## Distance to the site's neighbours and maximum gap near the Fermi level of point defects in crystals that contain gallium

Calculations with PBE, run in GPAW 26.7.0, provide the distance to the site's neighbours and maximum gap near the Fermi level of the 13 point defects in crystals that contain gallium in the table below.

```
crystal    crystal structure                                             defect  mean distance to neighbours (Å)  max. gap near the Fermi level (eV)
Ga2CS                   P3m1   12.5% Cd, +2% biaxial strain in the (0001) plane                             2.26                                0.41
GaAs             zinc blende                         Be-doped, cell of 32 atoms                             2.30                                0.39
GaInS3                    Cm                                             25% Ti                             2.34                                0.76
GaBAs2                 P-4m2                                             10% Si                             2.38                                0.36
GaSe                       –                                      25% As, sheet                             2.43                                1.05
Ga3AlAs4                Amm2                                           12.5% Si                             2.43                                0.34
GaS                        –                  Se-doped, sheet, cell of 36 atoms                             2.48                                2.29
Al3Ga3Fe2               P2/m                         In-doped, cell of 32 atoms                             2.51                                0.24
GaAlP2                Pmn2_1  12.5% Cd, +1.5% biaxial strain in the (001) plane                             2.53                                1.57
ZnGa2Se4                 I-4      10% Ge, +3% biaxial strain in the (001) plane                             2.56                                0.86
Ga3AsP2                 P3m1                         Sn-doped, cell of 24 atoms                             2.57                                0.55
GaAlAs2                  R3m                         Sn-doped, cell of 28 atoms                             2.62                                0.33
ZnGa2Te4                 I-4                         In-doped, cell of 35 atoms                             2.82                                1.02
```

Across the table, the maximum gap near the Fermi level and the distance to the site's neighbours vary without any evident connection. On average, the maximum gap near the Fermi level is 0.39 eV for the 5 crystals that contain arsenic and 1.02 eV for the rest. The maximum gap near the Fermi level ranges from 0.24 eV for In-doped Al3Ga3Fe2 to 2.29 eV for Se-doped GaS.